**Bulk modulus, formation energy, elastic constant C13 and elastic constant C44 for crystals of three elements**

The values in the table are not measured but calculated: bulk modulus, formation energy, elastic constant C13 and elastic constant C44 for 13 crystals of three elements, obtained with PET-OMat-S in UPET.

| crystal | bulk modulus (GPa) | formation energy (eV/atom) | C13 (GPa) | C44 (GPa) |
|---|---|---|---|---|
| LiVTe2 (R-3m) | 33 | -0.5267 | 23.88 | 14.1 |
| Fe5CoSe6 (P-3m1) | 91 | -0.0792 | 76.06 | 18.3 |
| CeGa2Co2 (I4/mmm) | 100 | -0.3759 | 80.02 | 33.7 |
| Ti3Si3N8 (R3) | 196 | -1.1036 | 165.66 | 58.9 |
| NbSi4C5 (P3m1) | 198 | -0.0854 | 87.19 | 59.5 |
| Co2Cu2Pt (R3m) | 177 | 0.0954 | 100.25 | 59.8 |
| HfCo4Ge6 (I-42m) | 135 | -0.2785 | 71.85 | 60.2 |
| VMnN (I4_1md) | 108 | -0.5744 | 32.31 | 63.2 |
| NiCuRu (P3m1) | 198 | 0.1692 | 112.81 | 76.6 |
| HfCrN2 (P4/mmm) | 220 | -1.1209 | 104.71 | 93.2 |
| Hf2Ti4C5 (R-3m) | 196 | -0.7035 | 132.08 | 118.5 |
| Co2GeP (P-6m2) | 167 | -0.3474 | 130.28 | 119.7 |
| TiTa4N5 (P-6m2) | 320 | -1.2798 | 143.83 | 172.5 |

The highest elastic constant C13 in the table is that of Ti3Si3N8, at 165.66 GPa. At the other end stands LiVTe2, with 23.88 GPa. On the whole, a higher bulk modulus goes with a higher elastic constant C13 in this table. Not every pair follows this. Although NbSi4C5 has a higher bulk modulus than Co2GeP (198 GPa against 167 GPa), its elastic constant C13 is lower (87.19 GPa against 130.28 GPa). An almost equal bulk modulus does not guarantee a similar elastic constant C13. Ti3Si3N8 and NbSi4C5 have bulk moduli of 196 GPa and 198 GPa, yet elastic constants C13 of 165.66 GPa and 87.19 GPa. Splitting the table helps: the 3 crystals that contain titanium average 147.19 GPa in elastic constant C13, while the others average 81.94 GPa.